We calculated the band gaps of 10 crystals that contain tin with LDA (VWN) in FLEUR. The table collects the results. Structural relaxation was carried out beforehand with PBE+D3(BJ). The mean atomic mass follows from the formula and is not a calculated result.

```
crystal    structure  mean atomic mass (u)  band gap (eV)
MgSnO2          I4mm                  43.8           1.79
ZrTiSn2S8       P2/m                  52.7           0.00
SnS2           Fd-3m                  60.9           0.88
HfSn3SeS7       P3m1                  69.8           0.26
ZrSnSe2S2       P3m1                  72.0           0.33
MoSnSe2S2       P3m1                  72.8           0.00
Sn3PbO4         Amm2                  78.4           0.21
ZrSnSe4         C2/m                  87.6           0.00
ReSnSe4        P-6m2                 103.5           0.00
SiSn3Te8       P-3m1                 117.1           0.00
```

A higher mean atomic mass mostly goes with a smaller band gap. One exception is ZrSnSe2S2, whose mean atomic mass (72.0 u) is higher than that of ZrTiSn2S8 (52.7 u) while its band gap (0.33 eV) is larger than that of ZrTiSn2S8 (0.00 eV).